All the values in the table below come from calculations, not measurements: r2SCAN+D3(BJ) in the unnamed code was used to work out the longitudinal speed of sound, mean nearest-neighbour distance and Poisson's ratio of 7 crystals that contain carbon.

```
crystal               longitudinal speed of sound (km/s)  mean nearest-neighbour distance (Å)  Poisson's ratio
Sc4CN3 (Pm-3m)                                      9.74                                2.262            0.209
TiNbCN (P4/mmm)                                     9.42                                2.161            0.218
TiNbPC (P4/mmm)                                     8.24                                2.337            0.234
Sc2CN (P4/mmm)                                      9.28                                2.281            0.237
TiNbAsC (P4/mmm)                                    7.18                                2.386            0.254
Sc4C3N (Pm-3m)                                      8.80                                2.307            0.272
CuH12C4N20Cl2 (P4nc)                                4.22                                1.230            0.285
```

In most cases, a crystal whose Poisson's ratio is higher has a lower longitudinal speed of sound. Compared with TiNbPC, Sc2CN has the higher Poisson's ratio (0.237 against 0.234), yet its longitudinal speed of sound of 9.28 km/s is higher than the 8.24 km/s of TiNbPC.